This table collects calculated density and density of states near the Fermi level for 9 crystals of space group I-4m2. The method throughout is r2SCAN, and the program is the unnamed code. Unlike the other columns, the mean atomic mass was not calculated but simply taken from the formula.

```
crystal    mean atomic mass (u)  density (g/cm³)  DOS within 0.2 eV of the Fermi level (states/eV per atom)
InAu2Pd                  153.79             14.6                                                       0.37
ZrTiNb2N4                 47.62              7.3                                                       0.45
TiTa2NbC4                 68.84             10.5                                                       0.31
GaIn2Bi3                 154.38              7.1                                                       0.07
Hf4CN2                   107.71             13.2                                                       0.54
Ga3Sb2N                   77.78              5.9                                                       0.23
Si2Ge2SnC                 55.36              4.8                                                       0.20
SrCuAuGe2                 98.68              8.2                                                       0.30
Zr2HfTiN4                 58.10              8.5                                                       0.36
```

As a rule, crystals with a higher density also have a higher density of states near the Fermi level, though the tendency is not strict. Compare TiTa2NbC4 with ZrTiNb2N4: the density of TiTa2NbC4 is higher (10.5 g/cm³ against 7.3 g/cm³), while its density of states near the Fermi level is lower (0.31 states/eV per atom against 0.45 states/eV per atom). This runs against the tendency.